**Electron affinity, surface energy and band gap for a set of films that contain tantalum**

The following 10 films that contain tantalum were calculated with r2SCAN, using VASP 6.6.1. For each crystal the table shows the electron affinity, surface energy and band gap.

| crystal | crystal structure | film | electron affinity (eV) | surface energy (J/m²) | band gap (eV) |
|---|---|---|---|---|---|
| Ta2ZnO6(100) | P4_2/mnm | 9.5 Å | 4.28 | 1.1 | 3.7 |
| TaAs(100) | I4_1md | 3.5 Å | 4.76 | 1.7 | 0.2 |
| NaTaN2(11-20) | R-3m | 4.7 Å | 3.00 | 2.3 | 0.7 |
| TaCrO4(110) | I4_1md | 4.6 Å | 4.88 | 1.4 | 1.7 |
| TaAlO4(001) | P2/c | 7.3 Å | 3.48 | 1.8 | 3.4 |
| Sc2TaNbO8(001) | Immm | 6.8 Å | 3.87 | 0.5 | 3.5 |
| LaTaO4(010) | P2/c | 5.7 Å | 2.20 | 0.7 | 4.9 |
| TaNO(110) | P2_1/c | 3.5 Å | 3.87 | 1.5 | 2.0 |
| TaFeO4(001) | P2_1/c | 7.6 Å | 5.44 | 1.4 | 0.7 |
| Mg2TaN3(010) | C2/m | 13.9 Å | 4.13 | 3.3 | 0.5 |

- Of all the crystals listed, LaTaO4(010) has the largest band gap, at 4.9 eV. The smallest value belongs to TaAs(100), at 0.2 eV.
- The band gap and the surface energy tend to move in opposite directions here: a larger band gap usually comes with a lower surface energy.
- The trend does not hold for TaAlO4(001) and TaFeO4(001). The band gap is 3.4 eV for TaAlO4(001) and 0.7 eV for TaFeO4(001), while the surface energy is 1.8 J/m² and 1.4 J/m² respectively, so the surface energy of TaAlO4(001) is higher.
- Another exception is found for NaTaN2(11-20) and TaAs(100). With 0.7 eV, NaTaN2(11-20) has a larger band gap than TaAs(100) with 0.2 eV, while the surface energy of NaTaN2(11-20) (2.3 J/m²) is higher than that of TaAs(100) (1.7 J/m²).